## Crystals of three elements compared by formation energy, density, maximum atomic spin moment and volume per atom

Here we turn to 8 crystals of three elements. Their formation energy, density, maximum atomic spin moment and volume per atom, as calculated with PBE in SIESTA, are listed in the table that follows.

```json
[
  {"crystal": "ZrVF6", "structure": "Fm-3m", "formation energy (eV/atom)": -3.49, "density (g/cm³)": 3.134, "max. spin moment of an atom (μB)": 2.627, "volume per atom (Å³)": 16.97},
  {"crystal": "HfVO4", "structure": "I-4m2", "formation energy (eV/atom)": -2.90, "density (g/cm³)": 6.410, "max. spin moment of an atom (μB)": 1.040, "volume per atom (Å³)": 12.67},
  {"crystal": "ScFeO3", "structure": "R3c", "formation energy (eV/atom)": -2.42, "density (g/cm³)": 4.376, "max. spin moment of an atom (μB)": 4.038, "volume per atom (Å³)": 11.29},
  {"crystal": "Cr2NiO4", "structure": "Imma", "formation energy (eV/atom)": -1.67, "density (g/cm³)": 5.239, "max. spin moment of an atom (μB)": 2.640, "volume per atom (Å³)": 10.26},
  {"crystal": "HfMoS4", "structure": "P-4m2", "formation energy (eV/atom)": -0.87, "density (g/cm³)": 5.860, "max. spin moment of an atom (μB)": 1.701, "volume per atom (Å³)": 19.02},
  {"crystal": "FeCoPd", "structure": "Pmm2", "formation energy (eV/atom)": -0.02, "density (g/cm³)": 9.457, "max. spin moment of an atom (μB)": 3.038, "volume per atom (Å³)": 12.95},
  {"crystal": "CoNi2Rh", "structure": "C2/m", "formation energy (eV/atom)": 0.03, "density (g/cm³)": 9.736, "max. spin moment of an atom (μB)": 1.741, "volume per atom (Å³)": 11.91},
  {"crystal": "FeCu3Sb2", "structure": "P4mm", "formation energy (eV/atom)": 0.18, "density (g/cm³)": 8.062, "max. spin moment of an atom (μB)": 2.746, "volume per atom (Å³)": 16.82}
]
```

On the whole, crystals with a higher density also tend to have a higher formation energy, although the trend is not without exceptions. The tendency does not hold for HfVO4 and Cr2NiO4. With a higher density (6.410 g/cm³ against 5.239 g/cm³), HfVO4 still has a lower formation energy (−2.90 eV/atom against −1.67 eV/atom). In the table, CoNi2Rh has the highest density and ZrVF6 the lowest, with values of 9.736 g/cm³ and 3.134 g/cm³ respectively.